## Calculated gap between filled and empty levels and defect formation energy for point defects in crystals that contain aluminium

PBEsol calculations with ABINIT 10.8.3 were performed for 8 point defects in crystals that contain aluminium, and the resulting gap between filled and empty levels and defect formation energy are given in the table.

| crystal | crystal structure | defect | gap between filled and empty levels (eV) | defect formation energy (eV) |
|---|---|---|---|---|
| Sc5Al2N7 | C2/m | N vacancy (site 2 of 4), cell of 41 atoms | 0.00 | 3.37 |
| AlInP2 | R3m | P vacancy (next to 1 Al and 3 In), cell of 27 atoms | 0.00 | 2.46 |
| Al3In2As3P2 | R3m | In-on-As antisite (site 1 of 3), cell of 30 atoms | 0.00 | 2.40 |
| AlH3 | Pnnm | H vacancy (site 2 of 4), cell of 47 atoms | 0.61 | 1.36 |
| Al7Te10 | R32 | Al vacancy (site 1 of 3), cell of 33 atoms | 0.00 | 1.04 |
| Al2InP3 | Imm2 | Al-on-In antisite, cell of 30 atoms | 1.48 | -0.70 |
| Al2GaInO6 | R3 | Ga-on-In antisite, cell of 40 atoms | 3.15 | -0.80 |
| ScAlGaInN4 | P2/m | Sc-on-In antisite, cell of 32 atoms | 1.94 | -4.63 |

For the 5 crystals that contain indium, the gap between filled and empty levels averages 1.31 eV, against 0.20 eV for all other entries. A higher defect formation energy is generally accompanied by a smaller gap between filled and empty levels, although the trend is not strict. This tendency is not followed by the H vacancy in AlH3 and the Al vacancy in Al7Te10. Although the defect formation energy of the H vacancy in AlH3 is higher (1.36 eV against 1.04 eV), its gap between filled and empty levels of 0.61 eV is larger than the 0.00 eV of the Al vacancy in Al7Te10.

The defect energies are calculated for neutral defects, with atoms exchanged with the pure elements.